The table lists the maximum shift of a host atom, defect formation energy and maximum gap near the Fermi level of 17 point defects in crystals that contain silver, calculated with PBEsol in VASP.

```
crystal      crystal structure                                                                     defect  max. shift of a host atom (Å)  defect formation energy (eV)  max. gap near the Fermi level (eV)
AlAgO2                P6_3/mmc                                        Al-on-Ag antisite, cell of 32 atoms                           0.09                        -1.022                               0.876
In5AgSe8                 P-42m                          Ag-on-In antisite (site 1 of 2), cell of 28 atoms                           0.11                         2.089                               0.244
Cu7AgO4                   C2/m                                 Cu vacancy (site 4 of 4), cell of 35 atoms                           0.15                         0.743                               0.514
AlAgSe2                  I-42d                                               Ag vacancy, cell of 31 atoms                           0.21                         0.842                               1.299
AlGaAg2Te4                 I-4                                 Ag vacancy (site 2 of 2), cell of 31 atoms                           0.24                         0.665                               0.802
Al2CuAgSe4                 I-4                                 Al vacancy (site 1 of 2), cell of 31 atoms                           0.26                         3.468                               1.044
CuAgPO4                 P2_1/c                                               Ag vacancy, cell of 27 atoms                           0.27                         0.547                               1.989
Li3Ag3BrCl5               P3m1                                          Ag interstitial, cell of 37 atoms                           0.66                         1.901                               0.960
Li2AgCl3                  Immm                                          Ag interstitial, cell of 31 atoms                           0.71                         3.050                               2.066
InAgPt3O8                  R3m                                  O vacancy (site 4 of 4), cell of 25 atoms                           0.74                         1.976                               0.431
AgBr                 rock salt                                               Br vacancy, cell of 31 atoms                           0.84                         0.701                               1.064
LaAgF4                    R-3m                                               La vacancy, cell of 23 atoms                           1.03                        12.369                               2.997
Ag2S                      Cmcm  Ag-on-S antisite, −1% biaxial strain in the (001) plane, cell of 24 atoms                           1.05                         1.308                               0.278
AgPS3                     C2/m                                           P interstitial, cell of 31 atoms                           1.41                         1.454                               0.810
Ag3AsS3                    R3c                                          As interstitial, cell of 29 atoms                           1.52                         0.920                               0.691
NaAg2IBr2                 P3m1                                          Ag interstitial, cell of 25 atoms                           2.45                         1.740                               0.916
NaAgO                   I4/mmm                                          Li interstitial, cell of 37 atoms                           3.11                        -1.083                               0.669
```

At the top of the range in maximum shift of a host atom stood the Li interstitial in NaAgO with 3.11 Å, and at the bottom the Al-on-Ag antisite in AlAgO2 with 0.09 Å. The defect formation energy and the maximum shift of a host atom did not appear to be related in any clear way here. Averaged over the 4 crystals that contain aluminium, the maximum shift of a host atom was 0.20 Å, compared with 1.08 Å for the others.